# Maximum shift of a host atom and defect formation energy of point defects in crystals that contain indium

We ran r2SCAN calculations in the unnamed plane-wave code for 8 point defects in crystals that contain indium. The table gives the resulting maximum shift of a host atom and defect formation energy for each of them.

<table>
<tr><th>crystal</th><th>crystal structure</th><th>defect</th><th>max. shift of a host atom (Å)</th><th>defect formation energy (eV)</th></tr>
<tr><td>GaInSbP</td><td>R3m</td><td>Ga-on-In antisite (next to 1 P and 3 Sb), cell of 32 atoms</td><td>0.2</td><td>-0.3</td></tr>
<tr><td>In5AgSe4S4</td><td>P-42m</td><td>S-on-Se antisite, cell of 28 atoms</td><td>0.1</td><td>-0.1</td></tr>
<tr><td>InCu7O4</td><td>C2/m</td><td>In interstitial, cell of 37 atoms</td><td>2.5</td><td>1.2</td></tr>
<tr><td>Sc2GaInN4</td><td>P3m1</td><td>Sc interstitial, cell of 33 atoms</td><td>1.8</td><td>2.7</td></tr>
<tr><td>Zr2InC</td><td>P6_3/mmc</td><td>In vacancy, cell of 31 atoms</td><td>0.0</td><td>2.8</td></tr>
<tr><td>Ga3In3SbAs5</td><td>P3m1</td><td>Ga vacancy (site 1 of 3), cell of 35 atoms</td><td>0.3</td><td>3.4</td></tr>
<tr><td>Sc5InN6</td><td>P2/m</td><td>In-on-Sc antisite (site 2 of 3), cell of 24 atoms</td><td>0.1</td><td>4.8</td></tr>
<tr><td>LuGaIn2O6</td><td>R3</td><td>Ga vacancy, cell of 39 atoms</td><td>0.3</td><td>10.5</td></tr>
</table>

There is no clear connection between the maximum shift of a host atom and the defect formation energy of these crystals. The In interstitial in InCu7O4 has the largest maximum shift of a host atom of all entries (2.5 Å), while the In vacancy in Zr2InC has the smallest (0.0 Å). These are neutral defects. Their energies are calculated for atoms exchanged with the pure elements.